Computed energy above the bulk and minimum direct gap of single layers

The table below lists 15 single layers with their energy above the bulk and minimum direct gap, all calculated with r2SCAN+rVV10 in the unnamed code.

| crystal | energy above the bulk (J/m²) | minimum direct gap (eV) |
|---|---|---|
| MgH2O2 | 0.565 | 4.1 |
| SnTe | 0.463 | 1.0 |
| CrW2MoO12 | 0.417 | 1.4 |
| ZnGeSn2O4 | 0.385 | 2.7 |
| Tl2O | 0.370 | 1.2 |
| NiO2 | 0.358 | 2.1 |
| GaInSe2 | 0.328 | 2.5 |
| BiSbSe3 | 0.303 | 1.3 |
| TiAsCl | 0.299 | 1.2 |
| TiSnS4 | 0.283 | 1.0 |
| LaBiI2O2 | 0.275 | 2.5 |
| Ti2BrN2Cl | 0.246 | 0.9 |
| Ga3SeS2 | 0.245 | 2.8 |
| Sc2CCl2 | 0.244 | 1.5 |
| LiBiBr2Cl2 | 0.228 | 3.7 |

We see no clear link between the energy above the bulk and the minimum direct gap for these crystals. The mean energy above the bulk is 0.254 J/m² for the group of 4 crystals that contain chlorine, against 0.363 J/m² outside that group.